This table holds calculated band gaps for 11 crystals with the zinc-blende structure. The method was LDA, and the program was GPAW. The input structures had been relaxed with r2SCAN first. The mean atomic mass was not computed in these runs. It is set by the composition.

| crystal | mean atomic mass (u) | band gap (eV) |
|---|---|---|
| HgSe | 139.78 | 0.00 |
| ZnO | 40.69 | 0.62 |
| GaAs | 72.32 | 0.31 |
| MgTe | 75.95 | 2.10 |
| MgSe | 51.64 | 2.41 |
| CuI | 95.22 | 1.01 |
| GaSb | 95.74 | 0.00 |
| InAs | 94.87 | 0.00 |
| TaC | 96.48 | 0.00 |
| CdSe | 95.69 | 0.27 |
| InBi | 161.90 | 0.00 |

A larger band gap usually goes with a lower mean atomic mass in this table. MgTe goes against this. Its band gap is larger than that of ZnO (2.10 eV against 0.62 eV). Yet its mean atomic mass is higher (75.95 u against 40.69 u). Likewise, CuI does not follow the tendency when set against GaAs. Its band gap is 1.01 eV, while GaAs has 0.31 eV. So CuI has the larger band gap. Its mean atomic mass of 95.22 u is still higher than the 72.32 u of GaAs.